# A table of crystals of space group R-3m with their bulk modulus and basal-plane lattice thermal conductivity at 300 K

We list below the bulk modulus and basal-plane lattice thermal conductivity at 300 K of 11 crystals of space group R-3m. None of these numbers is measured: all come from PBEsol calculations run in VASP.

```
crystal     bulk modulus (GPa)  basal-plane lattice thermal conductivity at 300 K (W/(m K))
Sr2AsBr                  30.39                                                            2
TlBiTe2                  34.98                                                            1
CsYSe2                   38.70                                                            3
KBiS2                    42.04                                                            2
CsScSe2                  42.47                                                            3
CsInS2                   46.72                                                            2
InTlS2                   55.26                                                            1
SiGe                     81.05                                                           57
Mg2GaIn3O8              147.53                                                           16
Y2ScAlN4                192.29                                                            7
SiGe5N8                 244.36                                                           48
```

On the whole, the basal-plane lattice thermal conductivity at 300 K is higher where the bulk modulus is higher, although this is a tendency and not a strict rule. InTlS2 and CsYSe2 go against the tendency. Although the bulk modulus of InTlS2 is higher (55.26 GPa versus 38.70 GPa), its basal-plane lattice thermal conductivity at 300 K is lower than that of CsYSe2 (1 W/(m K) versus 3 W/(m K)).